Crystals of four elements compared by volume per atom and net spin moment per atom

We calculated the volume per atom and net spin moment per atom for 9 crystals of four elements with PBE+U in VASP, and the results are listed below. The mean atomic mass is worked out from the formula, not from the calculations.

| crystal | structure | mean atomic mass (u) | volume per atom (Å³) | net moment per atom (μB) |
|---|---|---|---|---|
| TlNiSbO4 | R-3 | 64 | 17.41 | 0.000 |
| NaCdCoF6 | P321 | 34 | 13.56 | 0.148 |
| GdCo2SiC | Cmcm | 63 | 13.33 | 0.000 |
| KMnBe3F9 | P-6c2 | 21 | 14.05 | 0.357 |
| Tl2FeNiF7 | Imma | 60 | 15.91 | 0.273 |
| Na8Mn2Cu3O10 | Cm | 28 | 13.95 | 0.478 |
| LiV2AgF8 | Cmcm | 31 | 11.44 | 0.333 |
| Zn7NiPb2O10 | P3m1 | 55 | 13.86 | 0.100 |
| CsGdMnSe3 | Cmcm | 97 | 32.21 | 0.000 |

The crystals that contain fluorine, 4 in all, have a mean net spin moment per atom of 0.278 μB, while the other crystals have a mean of 0.116 μB. There is a tendency here: a higher mean atomic mass usually goes along with a smaller net spin moment per atom. Tl2FeNiF7 and NaCdCoF6 go against this. With 60 u, Tl2FeNiF7 has the higher mean atomic mass (for NaCdCoF6 it is 34 u), but the net spin moment per atom of Tl2FeNiF7, 0.273 μB, is larger than that of NaCdCoF6, 0.148 μB.